We begin with a table of 11 films with (110) faces and their surface energy and net spin moment per atom. The values come from calculations with PBEsol, carried out in Quantum ESPRESSO 7.5.

```
crystal,crystal structure,film,surface energy (J/m²),net moment per atom (μB)
Fe5Co2(110),C2/m,11.5 Å,2.96,2.36
Fe2Ni(110),I4/mmm,8.6 Å,2.78,2.01
MnFeNi2(110),Pmmm,6.0 Å,2.44,1.85
Co4Rh(110),I4/m,11.9 Å,2.95,1.59
FeCoNi2(110),Pmmm,4.0 Å,2.01,1.46
Co2AgIr(110),Pmmm,8.5 Å,1.90,1.08
CoNiPt2(110),Pmmm,4.3 Å,2.09,0.92
NbZn2Fe(110),P4/mmm,3.9 Å,1.83,0.56
CoCu3(110),P4/mmm,7.0 Å,2.04,0.45
VO2(110),P4_2/mnm,12.8 Å,0.40,0.33
InCo(110),CsCl type,8.7 Å,1.36,0.14
```

Among the crystals in the table, Fe5Co2(110) has the largest net spin moment per atom (2.36 μB), and InCo(110) has the smallest net spin moment per atom (0.14 μB). There is a tendency in the table for the net spin moment per atom to be larger where the surface energy is higher. The tendency is not without exceptions. Compare CoNiPt2(110) with FeCoNi2(110): the surface energy of CoNiPt2(110), 2.09 J/m², is higher than the 2.01 J/m² of FeCoNi2(110), and yet the net spin moment per atom of CoNiPt2(110), 0.92 μB, is smaller than that of FeCoNi2(110), 1.46 μB.